This page collects 11 crystals with the half-Heusler structure together with their Fermi velocity, density of states near the Fermi level and lattice parameter a, which we calculated with rSCAN using GPAW.

| crystal | mean Fermi velocity (×10⁵ m/s) | DOS within 0.2 eV of the Fermi level (states/eV per atom) | a (Å) |
|---|---|---|---|
| ZnAlAu | 12.5 | 0.33 | 6.0191 |
| ZnAlPt | 10.3 | 0.38 | 5.8983 |
| AlCuPt | 9.6 | 0.38 | 5.7166 |
| ZnAlPd | 10.8 | 0.39 | 5.8850 |
| NiMoSi | 1.7 | 0.44 | 5.5738 |
| ZnAlCo | 5.7 | 0.53 | 5.5867 |
| LuCdSn | 6.4 | 0.59 | 6.7928 |
| LuHgSn | 6.2 | 0.59 | 6.8413 |
| NiReP | 2.2 | 0.90 | 5.4727 |
| NiReAs | 2.0 | 1.09 | 5.6148 |
| VNiSi | 1.4 | 1.16 | 5.4494 |

Sorting the table by Fermi velocity shows the lattice parameter a mostly rising with it, so crystals with a higher Fermi velocity usually have a larger lattice parameter a. The tendency does not hold for ZnAlPd and LuHgSn. Although the Fermi velocity of ZnAlPd is higher (10.8 ×10⁵ m/s against 6.2 ×10⁵ m/s), its lattice parameter a is smaller than that of LuHgSn (5.8850 Å against 6.8413 Å). The 4 crystals that contain nickel have a mean lattice parameter a of 5.5277 Å, while the others average 6.1057 Å.